**Bulk modulus, Young's modulus and mean nearest-neighbour distance of crystals that contain platinum**

Calculations with EAM, run in LAMMPS 22 Jul 2025, supplied the bulk modulus, Young's modulus and mean nearest-neighbour distance of the 9 crystals that contain platinum collected in the table below. One column stands apart: the mean atomic mass is read off the formula, not obtained from the calculations.

```
crystal,bulk modulus (GPa),mean atomic mass (u),Young's modulus (GPa),mean nearest-neighbour distance (Å)
Fe5Ni4AgPt2 (Pmm2),136.8,84.3,80.96,2.524
Cu3Ag3Pt (Cmcm),105.6,101.3,94.91,2.630
TiAu3Pt5 (Imm2),207.0,179.4,96.47,2.791
Ag2Au3Pt5 (P1),206.1,178.2,121.04,2.758
Ta8NiPt3 (P422),179.8,174.3,149.44,2.646
CoNi3Pt2 (Cm),200.3,104.2,163.49,2.514
Co2Ni4PdPt (P2/m),183.7,81.8,170.21,2.545
Co2NiPdPt2 (C2/m),219.2,112.2,171.17,2.598
CoNi5Pt2 (Immm),203.8,92.8,182.22,2.531
```

The mean nearest-neighbour distance spans a range from 2.514 Å for CoNi3Pt2 up to 2.791 Å for TiAu3Pt5. There is a general trend linking the two properties. Crystals whose mean nearest-neighbour distance is larger mostly have a mean atomic mass that is higher too. Co2Ni4PdPt and CoNi3Pt2 go against the tendency: Co2Ni4PdPt has the larger mean nearest-neighbour distance of the two (2.545 Å against 2.514 Å), while its mean atomic mass is lower (81.8 u against 104.2 u).